For 12 crystals of space group Imm2 I computed the density of states near the Fermi level, density and volume per atom with vdW-DF-C09 in SIESTA 5.4.2. The table gives the results. Unlike the other columns, the mean atomic mass follows directly from the formula.

| crystal | DOS within 0.2 eV of the Fermi level (states/eV per atom) | mean atomic mass (u) | density (g/cm³) | volume per atom (Å³) |
|---|---|---|---|---|
| Si3GeC2 | 0.13 | 30.2 | 3.77 | 13.267 |
| VBrClO | 0.44 | 45.6 | 4.02 | 18.837 |
| Sr2RuS2O2 | 0.44 | 53.2 | 4.91 | 18.000 |
| ZrHfTiN3 | 0.38 | 59.9 | 9.04 | 11.012 |
| HfTiNbN3 | 0.36 | 60.2 | 9.47 | 10.560 |
| Sr2TaS2O2 | 0.37 | 64.6 | 5.56 | 19.300 |
| Sr2OsS2O2 | 0.35 | 65.9 | 6.06 | 18.080 |
| ZrHfNbN3 | 0.32 | 67.4 | 9.86 | 11.354 |
| HfTiWN3 | 0.39 | 75.4 | 12.09 | 10.353 |
| GeSn3C2 | 0.08 | 75.5 | 6.23 | 20.101 |
| Ta2AsP | 0.14 | 116.9 | 11.81 | 16.445 |
| GePb3C2 | 0.16 | 119.7 | 8.60 | 23.124 |

The density and the mean atomic mass tend to go together: a higher density mostly comes with a higher mean atomic mass. Compared with Sr2OsS2O2, ZrHfTiN3 has a higher density (9.04 g/cm³ against 6.06 g/cm³) and still a mean atomic mass that is lower (59.9 u against 65.9 u). Although the atoms of Sr2OsS2O2 are heavier than those of ZrHfTiN3, Sr2OsS2O2 has the lower density. This is because its volume per atom is larger (18.080 Å³ against 11.012 Å³). The 4 crystals that contain hafnium have a mean density of 10.12 g/cm³, the others one of 6.37 g/cm³. At the top of the range in density is HfTiWN3 with 12.09 g/cm³, at the bottom Si3GeC2 with 3.77 g/cm³.